Calculations with PBE0@PBE in GPAW were carried out for 6 crystals of space group I-42m. The table gives the resulting band gaps. The geometries were not relaxed in these calculations but taken from an earlier relaxation with r2SCAN. Unlike the other columns, the mean atomic mass is not obtained from the calculations but from the composition.

| crystal | band gap (eV) | mean atomic mass (u) |
|---|---|---|
| ZnAg2SnS4 | 2.01 | 66.0 |
| BaAl2SnO6 | 3.04 | 40.6 |
| KNa2SbS4 | 3.88 | 41.9 |
| K2NaSbS4 | 4.04 | 43.9 |
| K3TaO8 | 6.32 | 35.5 |
| CaLi2SiO4 | 7.99 | 18.3 |

On the whole, the band gap is smaller where the mean atomic mass is higher, though the tendency is not strict. K2NaSbS4 and BaAl2SnO6 run against this tendency. K2NaSbS4 has the higher mean atomic mass of the two (43.9 u against 40.6 u), yet its band gap is larger (4.04 eV against 3.04 eV).

Averaged over the 3 crystals that contain sulfur, the band gap is 3.31 eV. For the others the average is 5.78 eV. The largest band gap in the table belongs to CaLi2SiO4, at 7.99 eV. The smallest belongs to ZnAg2SnS4, at 2.01 eV.